Computed volume per atom, density of states near the Fermi level and density of selected crystals of space group P6_3/mmc

Table contents: volume per atom, density of states near the Fermi level and density of 6 crystals of space group P6_3/mmc, from PBE+D4 calculations performed with CP2K. The mean atomic masses listed are formula-based values, not calculation results.

| crystal | volume per atom (Å³) | mean atomic mass (u) | DOS within 0.2 eV of the Fermi level (states/eV per atom) | density (g/cm³) |
|---|---|---|---|---|
| Li2AuP | 14.94 | 60.46 | 0.07 | 6.7 |
| AgAu2 | 17.42 | 167.27 | 0.25 | 15.9 |
| GaS | 21.25 | 50.89 | 0.37 | 4.0 |
| GaSe | 24.57 | 74.35 | 0.38 | 5.0 |
| AlAu2 | 16.36 | 140.31 | 0.22 | 14.2 |
| CuAu2 | 15.61 | 152.50 | 0.30 | 16.2 |

In most cases the density is higher where the mean atomic mass is higher. For AgAu2 and CuAu2 the trend does not hold: AgAu2 has the higher mean atomic mass (167.27 u, 152.50 u for CuAu2), and its density of 15.9 g/cm³ is lower than the 16.2 g/cm³ of CuAu2.